The table lists 10 point defects in crystals that contain germanium together with their change in volume per atom and distance to the site's neighbours, as calculated with PET-OMAD-S in UPET 0.3.1.

\begin{tabular}{lrrrr}
\hline
crystal & crystal structure & defect & change in volume (\%) & mean distance to neighbours (Å) \\
\hline
SiGe5 & R3 & As-doped, cell of 24 atoms & 1.19 & 2.51 \\
Ni4Si3Ge & R3 & 6.25\% Pd & 1.61 & 2.66 \\
Si4Ge & R-3m & As-doped, cell of 30 atoms & 0.08 & 2.42 \\
GeC & Imm2 & Al-doped, cell of 30 atoms & -1.92 & 1.97 \\
PdGe & Pnma & 12.5\% Si & -1.00 & 2.59 \\
Si5Ge9 & R3m & In-doped, cell of 42 atoms & 1.37 & 2.57 \\
GeO2 & P4\_2/mnm & Hf-doped, cell of 24 atoms & 4.28 & 2.03 \\
Ge3Sn5 & P-43m & Al-doped, cell of 32 atoms & 0.12 & 2.66 \\
Si2GeC & P3m1 & P-doped, cell of 32 atoms & 4.65 & 2.30 \\
Si7Ge4C3 & Imm2 & 14.3\% Ga & 0.97 & 2.06 \\
\hline
\end{tabular}

We see no clear relation between the change in volume per atom and the distance to the site's neighbours in this table. The change in volume per atom ranges from -1.92 % for Al-doped GeC up to 4.65 % for P-doped Si2GeC.